**Crystals that contain niobium: minimum optical phonon frequency and phonon-limited resistivity at 300 K**

The table lists 13 crystals that contain niobium with their minimum optical phonon frequency and phonon-limited resistivity at 300 K. All values were calculated with r2SCAN in the unnamed code.

| crystal | structure | min. optical phonon at Γ (cm⁻¹) | resistivity from phonons at 300 K (μΩ cm) |
|---|---|---|---|
| ZrNbC2 | P4/mmm | 213.9 | 26.34 |
| ZrNbN | P3m1 | 136.1 | 30.11 |
| TiNbMo2 | Heusler | 175.0 | 13.76 |
| Ta2NbCN2 | P-6m2 | 118.8 | 23.66 |
| NbCo2Rh | P4/mmm | 158.4 | 10.18 |
| HfNbSi | P3m1 | 143.0 | 28.39 |
| NbRh3 | Cu3Au type | 147.6 | 8.60 |
| NbRuGe | P-6m2 | 118.0 | 29.42 |
| TaNb2W | F-43m | 160.7 | 11.03 |
| TiNb2C3 | P-3m1 | 121.9 | 22.85 |
| ZrNbSi | P3m1 | 166.6 | 24.34 |
| NbRhIr2 | P4/mmm | 136.1 | 8.01 |
| Nb2InC | P6_3/mmc | 67.6 | 24.23 |

ZrNbC2 has the highest minimum optical phonon frequency in the table, 213.9 cm⁻¹. Nb2InC has the lowest, 67.6 cm⁻¹. In this table, the minimum optical phonon frequency and the phonon-limited resistivity at 300 K show no clear relation. The minimum optical phonon frequency averages 172.2 cm⁻¹ over the 3 crystals that contain zirconium. Over the other crystals it averages 134.7 cm⁻¹.